None of the values in this table are measured. The band gap, electron affinity and ionisation energy of these 13 films with (010) faces come from PBE calculations carried out in CP2K 2026.2. The structures used here had already been relaxed with another method, PBEsol.

```json
[
  {"crystal": "Na3Ag2Cl5(010)", "crystal structure": "Immm", "film": "8.3 Å", "band gap (eV)": 2.151, "electron affinity (eV)": 2.98, "ionisation energy (eV)": 5.13},
  {"crystal": "YSc2In2N5(010)", "crystal structure": "Immm", "film": "4.7 Å", "band gap (eV)": 1.000, "electron affinity (eV)": 2.99, "ionisation energy (eV)": 3.99},
  {"crystal": "Sc3In2N5(010)", "crystal structure": "Immm", "film": "6.9 Å", "band gap (eV)": 0.888, "electron affinity (eV)": 3.18, "ionisation energy (eV)": 4.07},
  {"crystal": "GaAl3N4(010)", "crystal structure": "Cm", "film": "6.3 Å", "band gap (eV)": 2.623, "electron affinity (eV)": 3.22, "ionisation energy (eV)": 5.84},
  {"crystal": "Mg2SnO4(010)", "crystal structure": "Pbam", "film": "4.9 Å", "band gap (eV)": 2.799, "electron affinity (eV)": 3.40, "ionisation energy (eV)": 6.20},
  {"crystal": "HfTiO4(010)", "crystal structure": "P2_12_12", "film": "5.1 Å", "band gap (eV)": 3.016, "electron affinity (eV)": 3.70, "ionisation energy (eV)": 6.72},
  {"crystal": "AlGaInN3(010)", "crystal structure": "Cm", "film": "4.9 Å", "band gap (eV)": 0.850, "electron affinity (eV)": 4.33, "ionisation energy (eV)": 5.18},
  {"crystal": "Si3Ge3SnC(010)", "crystal structure": "Cm", "film": "3.8 Å", "band gap (eV)": 0.666, "electron affinity (eV)": 4.37, "ionisation energy (eV)": 5.03},
  {"crystal": "Sb4Te3Se3(010)", "crystal structure": "C2/m", "film": "6.2 Å", "band gap (eV)": 0.000, "electron affinity (eV)": 4.75, "ionisation energy (eV)": 4.78},
  {"crystal": "ZrTiS4(010)", "crystal structure": "P2_1/m", "film": "7.3 Å", "band gap (eV)": 0.958, "electron affinity (eV)": 5.11, "ionisation energy (eV)": 6.07},
  {"crystal": "NbGaO4(010)", "crystal structure": "Cmmm", "film": "13.4 Å", "band gap (eV)": 1.879, "electron affinity (eV)": 5.45, "ionisation energy (eV)": 7.33},
  {"crystal": "TiO2(010)", "crystal structure": "Pbca", "film": "13.8 Å", "band gap (eV)": 2.286, "electron affinity (eV)": 5.55, "ionisation energy (eV)": 7.84},
  {"crystal": "Ag2O3(010)", "crystal structure": "Fdd2", "film": "12.8 Å", "band gap (eV)": 0.193, "electron affinity (eV)": 6.66, "ionisation energy (eV)": 6.86}
]
```

A higher ionisation energy usually goes with a larger electron affinity in this table. This is a tendency, and it has exceptions. The tendency does not hold everywhere. Take GaAl3N4(010) and Sb4Te3Se3(010): GaAl3N4(010) has the higher ionisation energy, 5.84 eV against 4.78 eV, but its electron affinity of 3.22 eV is smaller than the 4.75 eV of Sb4Te3Se3(010).

Look also at Mg2SnO4(010) and Si3Ge3SnC(010). The ionisation energy is higher for Mg2SnO4(010), with 6.20 eV against 5.03 eV for Si3Ge3SnC(010). The electron affinity of Mg2SnO4(010), however, is smaller: 3.40 eV for Mg2SnO4(010) against 4.37 eV for Si3Ge3SnC(010). The mean ionisation energy is 6.99 eV for the 5 crystals that contain oxygen and 5.01 eV for all the others.